**Results for crystals that contain platinum: mean nearest-neighbour distance, formation energy and density**

The table below lists the mean nearest-neighbour distance, formation energy and density of 18 crystals that contain platinum, calculated with r2SCAN in the unnamed plane-wave code. The mean atomic mass is not a result of the calculations. It follows directly from the formula.

```
crystal       structure  mean nearest-neighbour distance (Å)  formation energy (eV/atom)  density (g/cm³)  mean atomic mass (u)
Al4CuPt            R-3m                                2.499                       -0.59              6.2                  61.1
PdPt3Si8           C2/m                                2.394                       -0.36              8.0                  76.4
Li2Ga4PtRh         R-3m                                2.598                       -0.61              8.8                  73.8
Ni3PtSi2Ge2          Pm                                2.328                       -0.42              8.9                  71.6
Fe4Co3Pt         P4/mmm                                2.468                       -0.21             10.2                  74.4
SrPt2Si          P6_222                                2.555                       -1.06             10.4                 126.5
ZnPt3O4           Pm-3n                                2.087                       -0.56             12.5                  89.3
NbPt          NiAs type                                2.684                       -0.24             12.6                 144.0
Ag3Pt          P6_3/mmc                                2.842                        0.00             12.9                 129.7
Mn2Fe2Ni7Pt5         P2                                2.558                       -0.32             13.1                 100.5
Li2Cd2Pd7Pt5      I-42m                                2.722                       -0.30             13.5                 122.4
TiAgPt2           P-6m2                                2.716                       -0.45             14.3                 136.5
CoPt            WC type                                2.632                       -0.06             15.8                 127.0
Ta3Pt             Pm-3n                                2.658                       -0.46             17.8                 184.5
Pt3Ru2             R-3m                                2.667                       -0.01             17.9                 157.5
TiAu4Pt4             Cm                                2.736                       -0.32             18.4                 179.6
TaPt6Mo           P-6m2                                2.731                       -0.50             19.5                 180.9
AuPt          CsCl type                                2.773                        0.12             19.8                 196.0
```

At the upper end of the density values is AuPt with 19.8 g/cm³. At the lower end is Al4CuPt with 6.2 g/cm³. The mean atomic mass and the density broadly rise together. Crystals with a higher mean atomic mass mostly also have a higher density. This does not hold for NbPt and Li2Cd2Pd7Pt5. Although the mean atomic mass of NbPt is higher (144.0 u compared with 122.4 u), its density is lower (12.6 g/cm³ compared with 13.5 g/cm³). The comparison is explained by the volumes per atom. Those of NbPt and Li2Cd2Pd7Pt5 are 18.973 Å³ and 15.086 Å³, respectively, so the greater room taken by the atoms of NbPt gives it the lower density even though they are heavier, density being mass per atom over volume per atom.